### Calculated net spin moment per atom, formation energy and degree of spin polarisation near the Fermi level of crystals that contain aluminium

The table lists the net spin moment per atom, formation energy and degree of spin polarisation near the Fermi level of 10 crystals that contain aluminium, calculated with PBEsol in GPAW. Mean atomic mass comes from the formula alone, not from the calculations.

| crystal | mean atomic mass (u) | net moment per atom (μB) | formation energy (eV/atom) | degree of spin polarisation (%) |
|---|---|---|---|---|
| AlFe3B (Pm-3m) | 41.1 | 0.815 | −0.1513 | 68.8 |
| Al2CoCu (P4mm) | 44.1 | 0.154 | −0.2183 | 1.7 |
| Al2Co3Ni (Amm2) | 48.2 | 0.638 | −0.3249 | 63.2 |
| AlCoCu (Fmmm) | 49.8 | 0.371 | 0.0594 | 52.2 |
| Al3Co2Rh (P4/mmm) | 50.3 | 0.028 | −0.7498 | 15.6 |
| AlCoNiCu (P4mm) | 52.0 | 0.427 | −0.1265 | 54.3 |
| Al4CoNiPd2 (I4mm) | 54.8 | 0.065 | −0.7026 | 9.0 |
| Mn2AlCo4Ge (P4/mmm) | 55.7 | 1.125 | −0.3104 | 94.5 |
| AlCuRu (Imma) | 63.9 | 0.158 | −0.0933 | 16.5 |
| AlFeRe2 (Pmmm) | 113.8 | 0.200 | 0.0547 | 8.2 |

The tendency is clear but not strict: a higher degree of spin polarisation near the Fermi level usually means a larger net spin moment per atom. An exception: Al3Co2Rh, with degree of spin polarisation near the Fermi level 15.6 %, has a net spin moment per atom of 0.028 μB, while Al2CoCu, with degree of spin polarisation near the Fermi level 1.7 %, has 0.154 μB. So Al3Co2Rh has the higher degree of spin polarisation near the Fermi level, but its net spin moment per atom is smaller. The highest degree of spin polarisation near the Fermi level in the table belongs to Mn2AlCo4Ge (94.5 %), the lowest to Al2CoCu (1.7 %).